### Surface energy and band gap of films that contain oxygen

The table that follows gathers 14 films that contain oxygen together with their surface energy and band gap. The values are not measured but calculated, with r2SCAN+rVV10 as implemented in the unnamed plane-wave code.

| crystal | crystal structure | film | surface energy (J/m²) | band gap (eV) |
|---|---|---|---|---|
| HfSnO4(010) | Cmmm | 3.5 Å | 2.41 | 0.00 |
| MoGeO2(11-20) | R-3m | 4.2 Å | 1.49 | 0.00 |
| IrO2(100) | rutile | 9.1 Å | 2.68 | 0.00 |
| NaCoO2(11-20) | R-3m | 10.1 Å | 2.28 | 0.52 |
| InCuO2(11-20) | P6_3/mmc | 6.7 Å | 1.20 | 0.54 |
| MgNiO3(0001) | R-3 | 18.0 Å | 1.20 | 1.16 |
| TiGeO4(100) | Cmmm | 9.6 Å | 1.11 | 1.54 |
| TiO2(001) | I4_1/amd | 12.0 Å | 1.45 | 1.76 |
| ZnMoO4(001) | P2/c | 7.3 Å | 1.26 | 2.64 |
| CaSnO3(11-20) | R-3 | 8.3 Å | 1.50 | 2.67 |
| KLaTiO4(100) | P4/nmm | 9.5 Å | 1.11 | 2.98 |
| Ti3Pb2O8(110) | C2/m | 5.3 Å | 0.83 | 3.08 |
| LiNbO3(0001) | R-3 | 14.2 Å | 0.48 | 4.43 |
| HfO2(010) | Pnma | 4.9 Å | 1.40 | 5.10 |

Although the surface energy of MoGeO2(11-20) (1.49 J/m²) is close to that of CaSnO3(11-20) (1.50 J/m²), their band gaps differ markedly, at 0.00 eV and 2.67 eV. A higher surface energy goes, in most cases, with a smaller band gap. Consider CaSnO3(11-20) and InCuO2(11-20). The surface energy is 1.50 J/m² for CaSnO3(11-20) and 1.20 J/m² for InCuO2(11-20), so CaSnO3(11-20) has the higher surface energy. Its band gap, however, is larger: 2.67 eV, as against 0.54 eV.